Band gap and density of crystals that contain cadmium: calculated values

For 9 crystals that contain cadmium, the band gap and density were computed with r2SCAN+D4 in VASP, and the results appear in the table. The mean atomic mass in the table was not a result of the calculations. It followed directly from the chemical formula.

\begin{tabular}{lrrrr}
\hline
crystal & structure & band gap (eV) & density (g/cm³) & mean atomic mass (u) \\
\hline
Mg2Cd2TeS3 & Pmmm & 0.00 & 4.90 & 62 \\
CdTe & rock salt & 0.00 & 7.17 & 120 \\
CdO & P4\_2/mnm & 0.17 & 6.26 & 64 \\
CdSb & Pbca & 0.36 & 6.70 & 117 \\
Cd3TeSeS & Imm2 & 0.98 & 5.44 & 96 \\
Mg3CdTe3S & Pmm2 & 2.00 & 4.08 & 75 \\
CsCdCO3F & P-6m2 & 2.11 & 4.92 & 46 \\
CaCdI4 & P2/m & 2.78 & 4.70 & 110 \\
KCdF3 & cubic perovskite & 3.79 & 4.09 & 42 \\
\hline
\end{tabular}

Although the density of Mg2Cd2TeS3 (4.90 g/cm³) was close to that of CsCdCO3F (4.92 g/cm³), their band gaps differed markedly, at 0.00 eV and 2.11 eV. Where the density was higher, the band gap was usually smaller. One exception was CdSb compared with Mg2Cd2TeS3. Its density was higher, at 6.70 g/cm³ versus 4.90 g/cm³, but its band gap, at 0.36 eV, was larger than the 0.00 eV of Mg2Cd2TeS3.